For this report I calculated the formation energy and volume per atom of 16 crystals of space group Cm with MACE-MPA-0, using MACE, and the results are collected in the table.

```
crystal,formation energy (eV/atom),volume per atom (Å³)
GdSc3O6,-3.5535,14.33
LuScGa2O6,-2.7984,12.19
Zn3Al2GaIn3O12,-2.0561,11.82
MgCd2O3,-1.6727,15.26
Ta3Nb3AsP5,-0.8620,15.83
Al2GaBN4,-0.8089,9.77
Zn4SeS3,-0.7865,21.06
In4P3Cl3,-0.5109,26.45
HfMoAs4,-0.4367,18.33
MnHgS2,-0.3410,24.71
Al8In2Sb5P5,-0.2971,25.69
W2Si3Ge,-0.2482,13.92
Al2InBP4,-0.2221,19.79
Hg4Se3S,-0.1906,30.07
Sn5Sb,0.0231,28.47
Si5Ge2Sn3,0.1047,24.80
```

The formation energy ranges from -3.5535 eV/atom for GdSc3O6 to 0.1047 eV/atom for Si5Ge2Sn3. When I compared the volume per atom with the formation energy, a larger volume per atom was most of the time linked to a higher formation energy.

I noticed at least one case that does not fit. With 21.06 Å³, the volume per atom of Zn4SeS3 is larger than the 13.92 Å³ of W2Si3Ge, but the formation energy of Zn4SeS3 is lower, at -0.7865 eV/atom against -0.2482 eV/atom. In4P3Cl3 and Al2InBP4 also do not follow the pattern. With 26.45 Å³, In4P3Cl3 has the larger volume per atom of the two (Al2InBP4 has 19.79 Å³), but its formation energy is lower: -0.5109 eV/atom for In4P3Cl3 and -0.2221 eV/atom for Al2InBP4. Averaged over the 4 crystals that contain oxygen, the formation energy is -2.5202 eV/atom. For the remaining crystals the average is -0.3813 eV/atom.